## Calculated gap between filled and empty levels and defect formation energy of point defects in crystals that contain yttrium

Below are 10 point defects in crystals that contain yttrium. For each, gap between filled and empty levels and defect formation energy were calculated with PBEsol, using GPAW.

| crystal | crystal structure | defect | gap between filled and empty levels (eV) | defect formation energy (eV) |
|---|---|---|---|---|
| Y2TaNbO8 | P2 | Y vacancy (site 1 of 2), cell of 23 atoms | 0.000 | 14.94 |
| YScInN3 | P3m1 | In-on-Y antisite, cell of 24 atoms | 1.217 | 3.97 |
| Y2AlN3 | R3 | N vacancy (next to 1 Al and 3 Y), cell of 23 atoms | 0.000 | 4.04 |
| YSc2Al3N6 | C2/m | Y-on-Sc antisite, cell of 36 atoms | 0.891 | 1.14 |
| YSc2AlO6 | Cm | Y-on-Sc antisite (site 1 of 2), cell of 30 atoms | 3.817 | 0.42 |
| YScIn2N4 | Pmmm | In vacancy, cell of 31 atoms | 0.000 | 4.01 |
| Y3TlC | Pm-3m | Y-on-Tl antisite, cell of 40 atoms | 0.000 | 3.52 |
| Y3ScAl4In4N12 | P3m1 | Y-on-In antisite (site 1 of 2), cell of 24 atoms | 1.368 | -3.96 |
| YSc3AlN5 | Cm | Y-on-Sc antisite (site 1 of 3), cell of 30 atoms | 0.129 | 0.98 |
| YSc3InN5 | Cm | Sc vacancy (site 2 of 3), cell of 29 atoms | 0.000 | 9.49 |

Sorted by defect formation energy, the crystals show a mostly falling gap between filled and empty levels. A crystal with a higher defect formation energy usually has a smaller gap between filled and empty levels. The In-on-Y antisite in YScInN3 does not follow this. Its defect formation energy is higher than that of the Y-on-Sc antisite in YSc3AlN5, 3.97 eV against 0.98 eV. Yet its gap between filled and empty levels is larger: 1.217 eV against 0.129 eV. Of the crystals in the table, 7 contain scandium. Mean gap between filled and empty levels of this group: 1.060 eV. Mean gap between filled and empty levels of the others: 0.000 eV.

We consider neutral defects only. The reference for exchanged atoms is the pure elements.